Using PBEsol as implemented in SIESTA 5.4.2, we obtain the density of states near the Fermi level, work function and net spin moment per atom of 11 films with (110) faces, shown in the table. The structures come from a prior relaxation with PBE.

| crystal | crystal structure | film | DOS within 0.2 eV of the Fermi level (states/eV per atom) | work function (eV) | net moment per atom (μB) |
|---|---|---|---|---|---|
| MnFeNi2(110) | P4/mmm | 3.7 Å | 1.0 | 4.259 | 2.1 |
| Fe2NiRu(110) | P4/mmm | 6.3 Å | 1.5 | 4.712 | 1.9 |
| VFeCoSi(110) | F-43m | 4.0 Å | 1.0 | 4.469 | 0.1 |
| CoNi3B2(110) | Fmm2 | 5.4 Å | 1.0 | 4.644 | 0.2 |
| AlFeCo2(110) | P4/mmm | 4.0 Å | 1.2 | 4.594 | 1.3 |
| Fe2CoNiB2(110) | Fmm2 | 5.4 Å | 0.8 | 4.273 | 1.0 |
| MnInNi2(110) | Heusler | 4.3 Å | 0.7 | 4.280 | 1.2 |
| MnGa(110) | P4/mmm | 3.8 Å | 1.0 | 4.273 | 1.7 |
| Fe3Co2Ni(110) | P4/mmm | 8.1 Å | 0.7 | 4.679 | 2.1 |
| Mn4Al6Co5Ni5(110) | – | 10 Å, Mn at the surface | 0.7 | 4.478 | 0.9 |
| MnNiSb(110) | half-Heusler | 10.4 Å | 0.4 | 4.323 | 1.3 |

We find no clear connection between the density of states near the Fermi level and the net spin moment per atom of these crystals. Separating the 6 crystals that contain cobalt from the rest gives mean values of net spin moment per atom of 0.9 μB and 1.6 μB, respectively.